# Crystals of space group Pm-3m: Young's modulus and band gap

This table holds calculated Young's modulus and band gap for 10 crystals of space group Pm-3m. The method is PBEsol, and the program is Quantum ESPRESSO.

```
crystal,Young's modulus (GPa),band gap (eV)
Na8Se3O,35,1.59
Li4ICl3,47,5.27
K3LiF4,52,5.73
Ba3PbF8,66,5.33
Na4HF3,70,5.18
Ca3AuN,85,0.00
Ca4SeS3,98,2.08
La4P3Te,109,0.00
SrCd3O4,146,0.00
HfTi3CN3,497,0.00
```

The highest Young's modulus belongs to HfTi3CN3 (497 GPa), the lowest to Na8Se3O (35 GPa). The band gap is mostly smaller where the Young's modulus is higher. Ba3PbF8 and Na8Se3O break the pattern. The Young's modulus of Ba3PbF8 is higher (66 GPa against 35 GPa), but its band gap is larger (5.33 eV against 1.59 eV). Measured band gaps are usually larger than those from PBEsol.